**Worked example: band gap, effective electron mass and effective hole mass for crystals that contain oxygen**

Below are 7 crystals that contain oxygen. Their band gap, effective electron mass and effective hole mass were computed at the PBE level with CP2K. All crystal structures had been optimized with LDA before the calculations.

```
crystal	structure	band gap (eV)	electron mass (mₑ)	hole mass (mₑ)
LaScAlBiO6	R3	2.9	0.5	3.618
SrTiSnPbO6	I-4	2.8	0.6	1.228
Sr3HfTi2O9	P-3m1	2.3	0.6	1.131
TaNbH2O6	R32	2.1	0.5	0.790
ZrTiSn2O6	P4mm	0.9	0.9	0.456
HfWO5	Pmn2_1	0.7	0.6	2.857
TiRuO3	R3c	0.3	0.9	0.513
```

The largest band gap in the table belongs to LaScAlBiO6, at 2.9 eV. The smallest belongs to TiRuO3, at 0.3 eV. A tendency appears when we sort by the band gap. As the band gap becomes larger, the effective electron mass mostly becomes smaller. An example against the trend is SrTiSnPbO6 compared with TaNbH2O6. With 2.8 eV against 2.1 eV, SrTiSnPbO6 has the larger band gap. Its effective electron mass, however, is larger: 0.6 mₑ against 0.5 mₑ.